Calculated minimum direct gap and effective electron mass for crystals of space group R3

Calculated with r2SCAN in VASP: minimum direct gap and effective electron mass of 9 crystals of space group R3. The mean atomic mass is not a calculated result. It follows from the formula.

```
crystal    minimum direct gap (eV)  mean atomic mass (u)  electron mass (mₑ)
ScInBi2O6                     3.65                 67.37                0.72
Li2WSnO6                      3.50                 41.24                0.87
CsCdAs3O6                     3.20                 51.46                0.90
CsHgAs3O6                     2.20                 59.48                1.02
Ag6AsPS6                      1.90                 67.53                0.47
Ga5InN6                       1.75                 45.62                0.15
Si13Sn                        1.64                 34.56                0.26
Ge7C5                         0.86                 47.37                0.33
AlIn5N6                       0.63                 57.09                0.08
```

The table shows a tendency: a larger effective electron mass goes mostly with a larger minimum direct gap. CsHgAs3O6 and ScInBi2O6 go against this. CsHgAs3O6 has the larger effective electron mass (1.02 mₑ against 0.72 mₑ), yet its minimum direct gap is smaller: 2.20 eV against 3.65 eV. The minimum direct gap ranges from 0.63 eV for AlIn5N6 to 3.65 eV for ScInBi2O6.